The values in this table were calculated, not taken from elsewhere: band gap and volume per atom for 8 crystals that contain tin, from LDA runs in VASP. The mean atomic mass was derived from the formula rather than from the runs.

```
crystal        structure  band gap (eV)  mean atomic mass (u)  volume per atom (Å³)
Ge2Sn       antifluorite           0.00                  88.0                  24.2
Co3Sn2S2            R-3m           0.00                  68.3                  14.6
Cu2ZnSnSe4           I-4           0.01                  78.4                  22.0
CoSn2             I4/mcm           0.00                  98.8                  17.3
SnF4              I4/mmm           3.31                  38.9                  12.2
SnAs           rock salt           0.00                  96.8                  22.9
SnS2           CdI2 type           1.17                  60.9                  21.7
SnO2                Pnnm           1.09                  50.2                  11.9
```

Crystals with a higher mean atomic mass mostly had a smaller band gap. This did not hold for Cu2ZnSnSe4 compared with Co3Sn2S2. With a higher mean atomic mass of 78.4 u against 68.3 u, Cu2ZnSnSe4 still had a larger band gap, 0.01 eV against 0.00 eV.